For 14 crystals that contain barium, the band gaps were calculated with GPAW 26.7.0 at the PBE0@PBE level and are given in the table. All structures used here had previously been relaxed with r2SCAN. The column of mean atomic mass is derived from the formula of each crystal rather than calculated.

\begin{tabular}{lrr}
\hline
crystal & mean atomic mass (u) & band gap (eV) \\
\hline
BaSrZr2O6 (Cmmm) & 50.3 & 5.7 \\
BaSrHf2O6 (P4/mmm) & 67.8 & 6.2 \\
BaMgCl2F2 (Cm) & 45.1 & 7.3 \\
BaSrZrHfO6 (P4/mmm) & 59.1 & 5.9 \\
BaHf2SnO6 (Pmm2) & 70.9 & 4.9 \\
BaH2 (fluorite) & 46.4 & 2.8 \\
Ba3WO6 (R-3) & 69.2 & 5.4 \\
Ba2MgGe2O7 (P-42\_1m) & 46.4 & 6.3 \\
BaHgO2 (R-3m) & 92.5 & 4.7 \\
BaCaW2O8 (I-4) & 56.1 & 6.8 \\
Ba2CaMoO6 (Fm-3m) & 50.7 & 4.6 \\
BaHf2PbO6 (Amm2) & 79.8 & 5.9 \\
Ba2Zr3SnO9 (P4/mmm) & 54.1 & 5.0 \\
BaCaZrHfO6 (I-4) & 54.3 & 6.4 \\
\hline
\end{tabular}

No clear relation between the mean atomic mass and the band gap can be seen in this table. BaMgCl2F2 has the largest band gap (7.3 eV) and BaH2 the smallest (2.8 eV).